Calculations with AM05 in SIESTA 5.4.2 supplied the density, formation energy, density of states near the Fermi level and volume per atom of the 14 crystals that contain copper shown in the table.

| crystal | structure | density (g/cm³) | formation energy (eV/atom) | DOS within 0.2 eV of the Fermi level (states/eV per atom) | volume per atom (Å³) |
|---|---|---|---|---|---|
| Cu3Au | Cu3Au type | 12.58 | -0.018 | 0.3 | 12.8 |
| Cu3Ag3Bi2 | Pmm2 | 10.60 | 0.192 | 0.4 | 18.2 |
| In2Cu3Ag3 | Pmm2 | 9.62 | 0.048 | 0.3 | 16.1 |
| NiCu2Sn | Cmcm | 9.46 | -0.059 | 0.4 | 13.4 |
| NiCu2Sn | P2_1/m | 9.44 | -0.044 | 0.4 | 13.4 |
| InCu2 | C2/m | 9.14 | 0.072 | 0.2 | 14.7 |
| InCu2 | P6_3/mmc | 9.11 | 0.088 | 0.2 | 14.7 |
| TiNb2NiCu6 | P4mm | 8.64 | 0.023 | 0.8 | 13.0 |
| AlCuAg2 | I-4m2 | 8.62 | -0.085 | 0.3 | 14.8 |
| ZrCu | Cmcm | 7.63 | -0.105 | 0.9 | 16.8 |
| TiCu | Cmcm | 6.75 | -0.019 | 1.1 | 13.7 |
| CuO | P4_2/mmc | 6.15 | -0.548 | 0.5 | 10.7 |
| LaAl3Cu | I4mm | 4.91 | -0.432 | 0.3 | 19.2 |
| NaCu4S4 | P-3m1 | 4.58 | -0.371 | 0.3 | 16.3 |

Crystals with a higher formation energy generally have a higher density as well. InCu2 (P6_3/mmc) has a higher formation energy than Cu3Au (0.088 eV/atom against -0.018 eV/atom), yet its density is lower, at 9.11 g/cm³ against 12.58 g/cm³. The density ranges from 4.58 g/cm³ for NaCu4S4 to 12.58 g/cm³ for Cu3Au.